Outward shift of the neighbours and gap between filled and empty levels computed for point defects in crystals that contain carbon

The table lists the outward shift of the neighbours and gap between filled and empty levels of 9 point defects in crystals that contain carbon. All values were calculated with PBEsol in VASP.

\begin{tabular}{lrrrr}
\hline
crystal & crystal structure & defect & mean outward shift of neighbours (Å) & gap between filled and empty levels (eV) \\
\hline
Na2Sr2CS & P-6 & Sr vacancy, cell of 35 atoms & -0.020 & 0.0 \\
Si2C3 & I-4m2 & C vacancy (site 4 of 4), cell of 49 atoms & -0.087 & 0.7 \\
ZnCdC4S4N4 & I-4 & N-on-S antisite, cell of 28 atoms & -0.030 & 0.3 \\
Si4SnC5 & P3m1 & Sn-on-Si antisite (site 4 of 4), cell of 30 atoms & 0.196 & 0.5 \\
Si5PbC6 & Cm & C vacancy (site 5 of 6), cell of 23 atoms & 0.074 & 0.0 \\
SiC & P6\_3mc & C-on-Si antisite (site 3 of 3), cell of 48 atoms & -0.194 & 1.8 \\
C & diamond & C vacancy, cell of 31 atoms & 0.112 & 0.0 \\
SiSnC2 & P3m1 & C-on-Si antisite (site 3 of 3), cell of 36 atoms & -0.235 & 0.6 \\
Si5SnC6 & C2 & C-on-Si antisite (site 1 of 3), cell of 36 atoms & -0.222 & 1.3 \\
\hline
\end{tabular}

The Sn-on-Si antisite in Si4SnC5 shows the largest outward shift of the neighbours in the table, with 0.196 Å. The C-on-Si antisite in SiSnC2 lies at the other end, with -0.235 Å. Where the outward shift of the neighbours is larger, the gap between filled and empty levels is usually smaller. A counterexample is found in the Sn-on-Si antisite in Si4SnC5 and the Sr vacancy in Na2Sr2CS. With 0.196 Å against -0.020 Å, the Sn-on-Si antisite in Si4SnC5 has the larger outward shift of the neighbours. With 0.5 eV against 0.0 eV, its gap between filled and empty levels is still larger than that of the Sr vacancy in Na2Sr2CS. The tendency also fails for the C-on-Si antisite in SiC and the C-on-Si antisite in SiSnC2. Of the two, the C-on-Si antisite in SiC has the larger outward shift of the neighbours, at -0.194 Å, while the C-on-Si antisite in SiSnC2 has -0.235 Å. The gap between filled and empty levels of the C-on-Si antisite in SiC, at 1.8 eV, is larger than that of the C-on-Si antisite in SiSnC2, at 0.6 eV.